The work function, surface energy and density of states near the Fermi level of 9 films with (001) faces that contain silicon in this table come from PBE calculations in the unnamed code.

| crystal | crystal structure | film | work function (eV) | surface energy (J/m²) | DOS within 0.2 eV of the Fermi level (states/eV per atom) |
|---|---|---|---|---|---|
| Pd2SiGe(001) | P2_1 | 21.4 Å | 4.49 | 0.747 | 0.357 |
| CoNiSi2(001) | P2_1 | 8.9 Å | 4.68 | 1.236 | 0.508 |
| PtSi(001) | Pnma | 15.0 Å | 4.76 | 1.449 | 0.360 |
| ZrSi2(001) | Cmcm | 7.4 Å | 4.29 | 1.507 | 0.405 |
| TiSiGe(001) | C2/c | 4.4 Å | 3.86 | 1.525 | 0.752 |
| Co2PtSi6(001) | Immm | 17.3 Å | 4.86 | 1.712 | 0.392 |
| Ta2NbSi2Ge4(001) | C222 | 6.7 Å | 4.26 | 1.788 | 1.048 |
| CrCoSi2(001) | P2_1 | 9.1 Å | 3.92 | 2.101 | 0.600 |
| W2MoSi6(001) | C2/m | 13.4 Å | 4.03 | 2.723 | 0.422 |

The highest density of states near the Fermi level belongs to Ta2NbSi2Ge4(001) (1.048 states/eV per atom), the lowest to Pd2SiGe(001) (0.357 states/eV per atom). Crystals with a higher density of states near the Fermi level mostly have a smaller work function. CoNiSi2(001) does not fit this trend. Its density of states near the Fermi level is higher than that of ZrSi2(001) (0.508 states/eV per atom against 0.405 states/eV per atom), yet its work function is larger (4.68 eV against 4.29 eV). 3 crystals here contain germanium. Their density of states near the Fermi level averages 0.719 states/eV per atom, against 0.448 states/eV per atom for the others.